The following table contains the maximum shift of a host atom and outward shift of the neighbours of 9 point defects in crystals that contain silicon. All values are calculated, using PBEsol in GPAW.

```
crystal   crystal structure                                                                                defect  max. shift of a host atom (Å)  mean outward shift of neighbours (Å)
Si3GeC2                C222                                   Si vacancy (next to 3 C and 1 Ge), cell of 23 atoms                          1.885                                −0.432
SiGe                   Ama2                                  Ge vacancy (next to 3 Ge and 1 Si), cell of 31 atoms                          0.467                                −0.377
Si3Ge5                 Pmm2  Ge vacancy (site 2 of 4), +0.75% biaxial strain in the (100) plane, cell of 31 atoms                          0.440                                −0.331
Si3Ge2                 C2/m                                  Ge vacancy (next to 3 Ge and 1 Si), cell of 29 atoms                          0.434                                −0.366
Si2GeC               P6_3mc                                                    Si-on-C antisite, cell of 32 atoms                          0.386                                 0.268
SiC                     R3m                                            Si vacancy (site 4 of 5), cell of 39 atoms                          0.316                                 0.260
Ti3NbSi4               Pmmm                                     Si-on-Ti antisite (site 1 of 3), cell of 32 atoms                          0.235                                 0.019
Si5GeSn2               Cmm2                                                   Si-on-Sn antisite, cell of 32 atoms                          0.174                                −0.172
Ge2SiN4                Imma                                                   Ge-on-Si antisite, cell of 28 atoms                          0.080                                 0.067
```

The largest outward shift of the neighbours in the table belongs to the Si-on-C antisite in Si2GeC, at 0.268 Å. The smallest belongs to the Si vacancy in Si3GeC2, at −0.432 Å. Crystals with a larger maximum shift of a host atom tend to have a smaller outward shift of the neighbours. The tendency does not hold for the Si-on-C antisite in Si2GeC and the Si-on-Sn antisite in Si5GeSn2. Although the maximum shift of a host atom of the Si-on-C antisite in Si2GeC is larger (0.386 Å, compared with 0.174 Å), its outward shift of the neighbours of 0.268 Å is larger than the −0.172 Å of the Si-on-Sn antisite in Si5GeSn2.